### Substitution energy and distance to the site's neighbours across point defects in crystals that contain tungsten

Below are 15 point defects in crystals that contain tungsten. For each one, the table gives substitution energy and distance to the site's neighbours. The values come from PBE+D3(BJ) calculations in VASP.

<table>
<tr><th>crystal</th><th>crystal structure</th><th>defect</th><th>substitution energy (eV)</th><th>mean distance to neighbours (Å)</th></tr>
<tr><td>WMoO4</td><td>P-6m2</td><td>Nb-doped, cell of 24 atoms</td><td>-1.28</td><td>2.073</td></tr>
<tr><td>WMoSe2S2</td><td>P3m1</td><td>P-doped, cell of 36 atoms</td><td>1.19</td><td>2.403</td></tr>
<tr><td>WMoSe4</td><td>Pmma</td><td>S-doped, cell of 24 atoms</td><td>-0.52</td><td>2.405</td></tr>
<tr><td>W2TeS3</td><td>Pmn2_1</td><td>P-doped, cell of 24 atoms</td><td>0.32</td><td>2.431</td></tr>
<tr><td>NbWS4</td><td>P-6m2</td><td>Ta-doped, cell of 24 atoms</td><td>-0.01</td><td>2.446</td></tr>
<tr><td>WSe2</td><td>P6_3/mmc</td><td>Cl-doped, cell of 24 atoms</td><td>0.95</td><td>2.504</td></tr>
<tr><td>NbWMo2S8</td><td>P3m1</td><td>Sc-doped, cell of 36 atoms</td><td>0.09</td><td>2.522</td></tr>
<tr><td>W2SeS3</td><td>P-6m2</td><td>As-doped, cell of 36 atoms</td><td>2.12</td><td>2.543</td></tr>
<tr><td>VWTe2S2</td><td>P-6m2</td><td>Nb-doped, cell of 24 atoms</td><td>-0.03</td><td>2.747</td></tr>
<tr><td>Ta2W2TeSe7</td><td>P3m1</td><td>I-doped, cell of 36 atoms</td><td>0.97</td><td>2.769</td></tr>
<tr><td>W3MoTe2Se6</td><td>Pmm2</td><td>Sb-doped, cell of 24 atoms</td><td>1.21</td><td>2.772</td></tr>
<tr><td>NbW3Se8</td><td>Pmm2</td><td>Bi-doped, cell of 24 atoms</td><td>4.32</td><td>2.772</td></tr>
<tr><td>TaW2MoS8</td><td>P-6m2</td><td>Te-doped, cell of 36 atoms</td><td>1.65</td><td>2.780</td></tr>
<tr><td>WMoTeS3</td><td>P3m1</td><td>Bi-doped, cell of 24 atoms</td><td>1.17</td><td>2.913</td></tr>
<tr><td>NbWTe2Se2</td><td>P-6m2</td><td>Sb-doped, cell of 24 atoms</td><td>2.68</td><td>2.961</td></tr>
</table>

As a rule, a larger distance to the site's neighbours comes with a higher substitution energy. The rule is not strict. The tendency does not hold for Nb-doped VWTe2S2 and P-doped WMoSe2S2. The distance to the site's neighbours is 2.747 Å for Nb-doped VWTe2S2 and 2.403 Å for P-doped WMoSe2S2. The substitution energy is -0.03 eV for Nb-doped VWTe2S2 and 1.19 eV for P-doped WMoSe2S2, so lower for Nb-doped VWTe2S2. Consider the 6 crystals that contain tellurium. On average their distance to the site's neighbours is 2.765 Å. The remaining crystals average 2.494 Å. The distance to the site's neighbours ranges from 2.073 Å for Nb-doped WMoO4 to 2.961 Å for Sb-doped NbWTe2Se2. Bi-doped NbW3Se8 and Te-doped TaW2MoS8 have nearly the same distance to the site's neighbours: 2.772 Å and 2.780 Å. Their substitution energy differs clearly: 4.32 eV against 1.65 eV.

All defects here are neutral. The energies refer to exchanging atoms with the pure elements.